Crystals that contain germanium: formation energy and minimum direct gap

For 12 crystals that contain germanium, we worked out the formation energy and minimum direct gap. The method was rev-vdW-DF2, and the program was Quantum ESPRESSO. The table shows the values. The mean atomic mass follows from the formula alone. It is not a result of the calculations.

```json
[
  {"crystal": "Ge2SnTeSe2 (P3m1)", "formation energy (eV/atom)": -0.27, "minimum direct gap (eV)": 0.4, "mean atomic mass (u)": 91.59},
  {"crystal": "MgGe2SnS5 (P3m1)", "formation energy (eV/atom)": -0.57, "minimum direct gap (eV)": 0.6, "mean atomic mass (u)": 49.84},
  {"crystal": "Ge5Sn3TeSe7 (Pm)", "formation energy (eV/atom)": -0.30, "minimum direct gap (eV)": 0.6, "mean atomic mass (u)": 87.48},
  {"crystal": "Ge4Te3Se (Pmc2_1)", "formation energy (eV/atom)": -0.14, "minimum direct gap (eV)": 0.6, "mean atomic mass (u)": 94.04},
  {"crystal": "Ge4TeSe3 (Cmc2_1)", "formation energy (eV/atom)": -0.19, "minimum direct gap (eV)": 0.7, "mean atomic mass (u)": 81.88},
  {"crystal": "InGe2SbS5 (P3m1)", "formation energy (eV/atom)": -0.44, "minimum direct gap (eV)": 0.7, "mean atomic mass (u)": 60.24},
  {"crystal": "Ge8TeSe4S3 (Pm)", "formation energy (eV/atom)": -0.27, "minimum direct gap (eV)": 0.7, "mean atomic mass (u)": 70.04},
  {"crystal": "Ge2NF (Pmn2_1)", "formation energy (eV/atom)": -0.69, "minimum direct gap (eV)": 0.9, "mean atomic mass (u)": 44.57},
  {"crystal": "SrGeS2 (Pmc2_1)", "formation energy (eV/atom)": -1.38, "minimum direct gap (eV)": 1.0, "mean atomic mass (u)": 56.09},
  {"crystal": "GeSnPCl (Pmn2_1)", "formation energy (eV/atom)": -0.35, "minimum direct gap (eV)": 1.2, "mean atomic mass (u)": 64.44},
  {"crystal": "GePbI2Br2 (R-3m)", "formation energy (eV/atom)": -0.84, "minimum direct gap (eV)": 1.4, "mean atomic mass (u)": 115.57},
  {"crystal": "Ge3Cl8 (P2_1/c)", "formation energy (eV/atom)": -0.87, "minimum direct gap (eV)": 1.6, "mean atomic mass (u)": 45.59}
]
```

The formation energy is highest for Ge4Te3Se, at -0.14 eV/atom. It is lowest for SrGeS2, at -1.38 eV/atom. The minimum direct gap and the formation energy tend to move in opposite directions. A crystal with a larger minimum direct gap usually has a lower formation energy. An exception is Ge4TeSe3. Its minimum direct gap is larger than that of MgGe2SnS5, at 0.7 eV against 0.6 eV. Its formation energy is higher, though, at -0.19 eV/atom against -0.57 eV/atom.